The table below lists the maximum atomic spin moment and maximum gap near the Fermi level of 11 point defects in crystals that contain oxygen, calculated with optB88-vdW in SIESTA 5.4.2. Structures used here had been relaxed beforehand with PBE.

```
crystal     crystal structure                                     defect  max. spin moment of an atom (μB)  max. gap near the Fermi level (eV)
Li2MgMn3O8               R-3m        Mg-on-Mn antisite, cell of 56 atoms                             2.731                                 0.8
CaMnO3                   Pnma                                    8.33% N                             2.686                                 0.3
Li2TaNbO6                  R3        Li-on-Ta antisite, cell of 40 atoms                             0.897                                 2.6
HfO2                   Pca2_1                  N-doped, cell of 24 atoms                             0.661                                 2.8
GeO2                 P4_2/mnm                  P-doped, cell of 24 atoms                             0.654                                 0.5
LaYGeO5                    Pc                 As-doped, cell of 32 atoms                             0.626                                 1.7
BaCuB2O5                   C2  O vacancy (site 1 of 3), cell of 26 atoms                             0.539                                 2.4
MgZnGeO4                 C2/m                                    6.25% N                             0.495                                 1.7
BPO4                      I-4                 Ge-doped, cell of 30 atoms                             0.177                                 5.9
ZnWO4                    P2/c                 Nb-doped, cell of 24 atoms                             0.097                                 2.8
Sr3LiSbO6                R-3c        Li-on-Sr antisite, cell of 44 atoms                             0.068                                 3.0
```

- By and large, maximum gap near the Fermi level decreases as maximum atomic spin moment increases across these crystals.
- One exception: N-doped HfO2 has the larger maximum atomic spin moment (0.661 μB against 0.495 μB for MgZnGeO4 with 6.25% N), yet its maximum gap near the Fermi level (2.8 eV) is larger than that of MgZnGeO4 with 6.25% N (1.7 eV).
- Maximum gap near the Fermi level ranges from 0.3 eV for CaMnO3 with 8.33% N up to 5.9 eV for Ge-doped BPO4.
- N-doped HfO2 and P-doped GeO2 have nearly the same maximum atomic spin moment (0.661 μB and 0.654 μB) but clearly different maximum gaps near the Fermi level (2.8 eV and 0.5 eV).